### Density of states near the Fermi level and change in volume per atom of point defects in crystals that contain molybdenum, calculated values

Using VASP with rev-vdW-DF2, the density of states near the Fermi level and change in volume per atom were calculated for 10 point defects in crystals that contain molybdenum, and the results are collected below.

```
crystal     crystal structure                      defect  DOS within 0.4 eV of the Fermi level (states/eV per atom)  change in volume (%)
TiMoSe2S2                P3m1   P-doped, cell of 24 atoms                                                       0.31                  -1.4
NbMoTe4                 P-6m2   W-doped, cell of 24 atoms                                                       0.45                   0.1
MoSnSe4                 P-6m2  In-doped, cell of 24 atoms                                                       0.30                  -0.4
NbMoSe4                 P-6m2                    6.25% Cl                                                       0.30                  -0.5
NbMoSe2S2                P3m1   I-doped, cell of 24 atoms                                                       0.32                   2.2
TiMoTe2S2                P3m1  Bi-doped, cell of 24 atoms                                                       0.38                   3.9
WMo3Te8                    Pm  Sb-doped, cell of 24 atoms                                                       0.36                  -2.1
NbMoTe2Se2               P3m1  Fe-doped, cell of 24 atoms                                                       0.59                  -0.9
TaMoS4                  P-6m2  Cl-doped, cell of 24 atoms                                                       0.46                  -1.0
VMo3SeS7                 P3m1                    16.7% Cr                                                       0.22                  -1.3
```

The change in volume per atom and the density of states near the Fermi level of these crystals do not appear to be related in any systematic way. Of all entries, the density of states near the Fermi level is highest for Fe-doped NbMoTe2Se2, at 0.59 states/eV per atom, and lowest for VMo3SeS7 with 16.7% Cr, at 0.22 states/eV per atom. Averaged over the 4 crystals that contain tellurium, the density of states near the Fermi level is 0.45 states/eV per atom. For the remaining crystals the mean is 0.32 states/eV per atom.